**Calculated maximum atomic spin moment and band gap for crystals that contain bismuth**

We use VASP 6.6.1 to calculate, with revTPSS, the maximum atomic spin moment and band gap of 12 crystals that contain bismuth. The table collects the results. All structures here are relaxed beforehand with PBE. The formula fixes the mean atomic mass, so no calculation enters it.

```
crystal    structure  mean atomic mass (u)  max. spin moment of an atom (μB)  band gap (eV)
AlFeBi2O6       Amm2                 59.68                             3.933           1.30
TbBi       rock salt                183.95                             5.636           0.00
LaFe2BiO6         R3                 55.56                             3.784           1.13
InFe2BiO6         R3                 53.15                             3.815           0.92
TiFeBi2O6       Amm2                 61.77                             3.485           0.30
AlFeBi2O6         R3                 59.68                             3.991           1.23
ErBi       rock salt                188.12                             2.440           0.00
AlFe2BiO6         R3                 44.36                             3.800           0.76
VSi2BiS2        P4mm                 63.37                             1.210           0.00
FeRuBi2O6         Cm                 67.09                             3.809           0.00
ScFeBi2O6         Cm                 61.48                             3.962           0.98
Mn4Bi3As       P-6m2                115.20                             3.553           0.00
```

The mean atomic mass hardly separates TiFeBi2O6 (61.77 u) from ScFeBi2O6 (61.48 u), but the band gap does, with 0.30 eV against 0.98 eV. Crystals with a higher mean atomic mass mostly have a smaller band gap. The tendency fails for AlFeBi2O6 (Amm2) against AlFe2BiO6: the mean atomic mass of AlFeBi2O6 (Amm2) is higher (59.68 u versus 44.36 u), and still its band gap is larger (1.30 eV versus 0.76 eV). The 8 crystals that contain oxygen have a mean band gap of 0.83 eV, while the others average 0.00 eV.